# Calculated change in volume per atom and distance to the site's neighbours for point defects in crystals that contain nitrogen

We consider 11 point defects in crystals that contain nitrogen. Their change in volume per atom and distance to the site's neighbours were calculated with MACE at the MACE-MPA-0 level and are listed below.

| crystal | crystal structure | defect | change in volume (%) | mean distance to neighbours (Å) |
|---|---|---|---|---|
| Al2InN3 | Cm | 16.7% Si | -2.305 | 1.8126 |
| B2PN | P3m1 | 25% Ge | 0.405 | 2.0173 |
| Al6C3N2 | R-3m | Zn-doped, cell of 44 atoms | 0.230 | 2.1167 |
| HfTi5N6 | P2/m | 10% W | 0.038 | 2.1574 |
| AlGaPN | Pmm2 | 25% O | -3.904 | 2.2459 |
| ZrHf5N6 | C2/m | 16.7% O | 1.248 | 2.3744 |
| InAlN2 | Cm | S-doped, cell of 36 atoms | 3.415 | 2.4123 |
| Mg3Al2N4 | C2/c | 16.7% Na | 2.863 | 2.5134 |
| Ti2AlN | P6_3/mmc | 2.78% Pb | 1.016 | 2.6261 |
| Zr4TiN5 | R-3m | 20% S | 9.168 | 2.6582 |
| Sr2N | R-3m | 14.3% B | 3.536 | 2.7879 |

The change in volume per atom is largest for Zr4TiN5 with 20% S, at 9.168 %, and smallest for AlGaPN with 25% O, at -3.904 %. As the change in volume per atom increases, the distance to the site's neighbours mostly increases too. B2PN with 25% Ge and AlGaPN with 25% O form an exception: with change in volume per atom values of 0.405 % and -3.904 %, the distance to the site's neighbours of B2PN with 25% Ge (2.0173 Å) is smaller than that of AlGaPN with 25% O (2.2459 Å).